Crystals of four elements: densities of states near the Fermi level

For 13 crystals of four elements we calculated the densities of states near the Fermi level with PBEsol in CP2K 2026.2. The values are set out in the following table. Structural relaxation was carried out separately, with PBE, prior to these calculations. Mean atomic masses are taken from the formulae rather than from the calculations.

```
crystal,mean atomic mass (u),DOS within 0.2 eV of the Fermi level (states/eV per atom)
La2AlFeSe6 (P4/mmm),83.4,0.99
BaSrRu2O6 (Amm2),52.3,0.66
TiWCN (Pmm2),64.4,0.64
Sr2ZnOsO6 (P4/mmm),52.7,0.58
TaNbCN (P3m1),75.0,0.51
TiCoRuSi6 (I4mm),41.8,0.44
NiPtSiGe (P2_1),88.6,0.41
HfNb2VC4 (R3m),57.9,0.41
NiPd2PtGe4 (Pm),94.6,0.32
NiPdRuSi6 (I4mm),48.3,0.27
CdHgAsF (R3m),101.7,0.26
Ca2VMnO6 (P4/mmm),28.2,0.20
Sr2RuPbO6 (I4/m),58.0,0.19
```

The highest density of states near the Fermi level belongs to La2AlFeSe6 (0.99 states/eV per atom) and the lowest to Sr2RuPbO6 (0.19 states/eV per atom). In this table there is no clear relationship between mean atomic mass and density of states near the Fermi level.